The table lists the band gap, ionisation energy and surface energy of 14 films that contain silicon, calculated with PBE in VASP.

```
crystal           crystal structure    film  band gap (eV)  ionisation energy (eV)  surface energy (J/m²)
SiO2(001)                  P4_12_12  10.7 Å            3.7                    8.09                  1.905
SnSiO4(100)                    P2_1   4.6 Å            2.7                    8.02                  0.383
SiS2(110)                     I-42d  11.4 Å            2.5                    6.77                  0.557
Li4SiGeS6(010)                   Cm  11.8 Å            2.4                    5.97                  0.224
Si2SnO6(001)                   C2/c   5.1 Å            1.8                    6.88                  1.449
Si5SnC6(10-10)                 P31m  14.3 Å            1.8                    5.86                  2.367
Lu2Si3N4O3(100)             P-42_1m  11.4 Å            1.4                    4.72                  2.412
Ga2SiTe(11-20)                 P3m1   8.3 Å            0.9                    4.89                  0.437
MgSiSb2(010)                 Pna2_1   4.5 Å            0.9                    5.05                  0.376
Si2GeC(100)                  Pmn2_1   3.4 Å            0.8                    4.86                  0.799
TiSiC2(11-20)                   R3m   6.4 Å            0.7                    4.21                  1.913
Si2GeSnC2(11-20)               P3m1   3.5 Å            0.6                    4.64                  0.624
TiPdSi2(010)                 Pmc2_1   4.8 Å            0.2                    4.68                  1.175
Si3GeC2(100)                     C2  10.2 Å            0.2                    4.81                  0.858
```

As a tendency, a larger band gap goes with a higher ionisation energy. A few crystals may depart from it. Compare TiSiC2(11-20) with Si3GeC2(100): the band gap is larger for TiSiC2(11-20) (0.7 eV) than for Si3GeC2(100) (0.2 eV), while the ionisation energy of TiSiC2(11-20) (4.21 eV) is lower than that of Si3GeC2(100) (4.81 eV). This is an exception to the tendency. Lu2Si3N4O3(100) and Si2GeC(100) also go against the tendency. The band gap of Lu2Si3N4O3(100) is larger, 1.4 eV compared with 0.8 eV, but its ionisation energy is lower, with 4.72 eV against 4.86 eV for Si2GeC(100). The highest ionisation energy belongs to SiO2(001), at 8.09 eV. The lowest ionisation energy belongs to TiSiC2(11-20), at 4.21 eV. A mean ionisation energy of 6.93 eV is found for the 4 crystals that contain oxygen, against 5.17 eV for the remaining ones.